Here are the density of states near the Fermi level and work function for 6 films that contain tungsten. All values were calculated with optB88-vdW, using SIESTA 5.4.2. These values were computed on structures that had already been relaxed with r2SCAN.

```
crystal       crystal structure   film  DOS within 0.2 eV of the Fermi level (states/eV per atom)  work function (eV)
Ti5Ru4W(101)             P4/mmm  9.0 Å                                                       0.67                 3.3
V4W3(101)                I4/mmm  9.1 Å                                                       1.07                 3.5
AlWMo(100)                 I4mm  6.5 Å                                                       0.74                 3.8
Ta3WMo2(110)             P4/mmm  9.0 Å                                                       0.86                 4.4
WMo(010)                   Cmme  6.7 Å                                                       0.98                 4.6
AuW(110)              CsCl type  9.0 Å                                                       1.18                 5.1
```

The smallest work function belongs to Ti5Ru4W(101), at 3.3 eV. The largest belongs to AuW(110), at 5.1 eV. On the whole, the work function tends to be larger where the density of states near the Fermi level is higher. Compare V4W3(101) and Ta3WMo2(110): the density of states near the Fermi level is higher for V4W3(101) (1.07 states/eV per atom, against 0.86 states/eV per atom), but the work function is smaller (3.5 eV, against 4.4 eV).